A table of crystals that contain magnesium with their effective electron mass, density and band gap

We start from a table of 14 crystals that contain magnesium. The columns give the effective electron mass, density and band gap, which were obtained from PBE calculations run in VASP. The mean atomic mass is not a result of the calculations. It follows directly from the chemical formula.

| crystal | structure | mean atomic mass (u) | electron mass (mₑ) | density (g/cm³) | band gap (eV) |
|---|---|---|---|---|---|
| MgPb3Se4 | R-3m | 120 | 0.226 | 7.202 | 0.41 |
| MgCd2HgTe4 | Cm | 120 | 0.062 | 5.546 | 0.58 |
| MgZnCdHgSe4 | Pm | 90 | 0.071 | 5.399 | 0.53 |
| MgAu2SiS4 | Pmn2_1 | 72 | 0.543 | 5.126 | 1.80 |
| Mg2In2O5 | P6_3/mmc | 40 | 0.237 | 4.937 | 1.41 |
| Mg9ZnCd2O12 | C2/m | 29 | 0.327 | 4.692 | 2.45 |
| Mg2TiSnO6 | R3 | 31 | 0.792 | 4.650 | 3.05 |
| MgZn3Se4 | P-43m | 67 | 0.116 | 4.561 | 1.42 |
| SrMgTeO | Cmcm | 64 | 0.237 | 4.521 | 1.68 |
| MgZnF4 | I4_1/a | 28 | 0.497 | 3.953 | 4.62 |
| Y2Mg3Sb4 | P-43m | 82 | 0.433 | 3.809 | 1.07 |
| Mg2Zn2HF7 | Cm | 26 | 1.314 | 3.765 | 4.65 |
| Mg5CdTe3Se2S | Cm | 67 | 0.195 | 3.688 | 1.39 |
| Mg4TeSeS2 | Pm | 46 | 0.223 | 2.882 | 1.94 |

Of all the crystals listed, Mg2Zn2HF7 has the largest effective electron mass, 1.314 mₑ, while MgCd2HgTe4 has the smallest, 0.062 mₑ. As a rule, band gap and effective electron mass move together in this table. A larger band gap tends to come with a larger effective electron mass, though not in every case.

A departure from this is found for Mg4TeSeS2 and Y2Mg3Sb4. Although the band gap of Mg4TeSeS2 is larger (1.94 eV versus 1.07 eV), its effective electron mass is smaller (0.223 mₑ versus 0.433 mₑ). MgZnF4 and Mg2Zn2HF7 are close in band gap (4.62 eV and 4.65 eV) and still differ clearly in effective electron mass (0.497 mₑ and 1.314 mₑ).